Below are MEAM results for 11 films with (110) faces. The calculations were run in LAMMPS 22 Jul 2025 and give the mean nearest-neighbour distance and surface energy of each crystal.

<table>
<tr><th>crystal</th><th>crystal structure</th><th>film</th><th>mean nearest-neighbour distance (Å)</th><th>surface energy (J/m²)</th></tr>
<tr><td>AlPd(110)</td><td>P2_13</td><td>10.3 Å</td><td>2.465</td><td>1.536</td></tr>
<tr><td>Ti(110)</td><td>fcc</td><td>14.3 Å</td><td>2.855</td><td>2.592</td></tr>
<tr><td>TiN(110)</td><td>rock salt</td><td>13.5 Å</td><td>2.096</td><td>2.622</td></tr>
<tr><td>Co(110)</td><td>fcc</td><td>6.2 Å</td><td>2.411</td><td>2.089</td></tr>
<tr><td>CuPt(110)</td><td>P4/mmm</td><td>7.8 Å</td><td>2.626</td><td>2.008</td></tr>
<tr><td>NiPd(110)</td><td>P4/mmm</td><td>3.8 Å</td><td>2.533</td><td>1.719</td></tr>
<tr><td>AlN(110)</td><td>zinc blende</td><td>15.5 Å</td><td>1.881</td><td>1.797</td></tr>
<tr><td>AlPt(110)</td><td>CsCl type</td><td>6.6 Å</td><td>2.616</td><td>1.874</td></tr>
<tr><td>Fe2CoNi(110)</td><td>P4/mmm</td><td>4.1 Å</td><td>2.429</td><td>1.952</td></tr>
<tr><td>MnFeNi2(110)</td><td>Pmmm</td><td>6.3 Å</td><td>2.496</td><td>1.739</td></tr>
<tr><td>MnNi(110)</td><td>CsCl type</td><td>6.2 Å</td><td>2.464</td><td>1.516</td></tr>
</table>

Within this set, the mean nearest-neighbour distance does not follow the surface energy in any evident way. The surface energy of TiN(110) is the highest in this set, at 2.622 J/m². At the other end, MnNi(110) has a surface energy of 1.516 J/m². Ti(110) and TiN(110) are almost equal in surface energy. They are far apart in mean nearest-neighbour distance: 2.855 Å against 2.096 Å. Their values of surface energy are 2.592 J/m² and 2.622 J/m². The mean surface energy is 1.732 J/m² for the 4 crystals that contain nickel. It is 2.074 J/m² for all other crystals listed.